Here I collect 10 films with (110) faces together with their band gap, ionisation energy and electron affinity. All values come from my own PBE0@PBE calculations in GPAW 26.7.0. The crystal structures had been relaxed beforehand with a different method, PBE.

\begin{tabular}{lrrrrr}
\hline
crystal & crystal structure & film & band gap (eV) & ionisation energy (eV) & electron affinity (eV) \\
\hline
CdS(110) & zinc blende & 18.8 Å & 2.86 & 7.020 & 4.161 \\
HfSnS4(110) & I4\_1/a & 8.8 Å & 2.41 & 6.916 & 4.503 \\
Rb2BrCl(110) & P4/mmm & 5.8 Å & 5.78 & 6.764 & 0.985 \\
MgO(110) & rock salt & 6.0 Å & 4.28 & 6.477 & 2.199 \\
GaInN2(110) & I-42d & 5.1 Å & 2.18 & 6.445 & 4.266 \\
InAlN2(110) & I-42d & 8.4 Å & 2.58 & 6.433 & 3.850 \\
TlI(110) & rock salt & 15.1 Å & 3.79 & 6.255 & 2.460 \\
AlAs(110) & zinc blende & 6.1 Å & 1.58 & 6.135 & 4.554 \\
NaH(110) & rock salt & 6.8 Å & 4.56 & 5.372 & 0.815 \\
CaO(110) & rock salt & 13.7 Å & 4.35 & 5.300 & 0.949 \\
\hline
\end{tabular}

Of the crystals in the table, Rb2BrCl(110) has the largest band gap (5.78 eV) and AlAs(110) the smallest (1.58 eV). Where the electron affinity is larger, the band gap is mostly smaller. Compare CdS(110) and InAlN2(110). The electron affinity is 4.161 eV for CdS(110) and 3.850 eV for InAlN2(110), the band gap 2.86 eV and 2.58 eV. Here the crystal with the larger electron affinity has the larger band gap, contrary to the trend.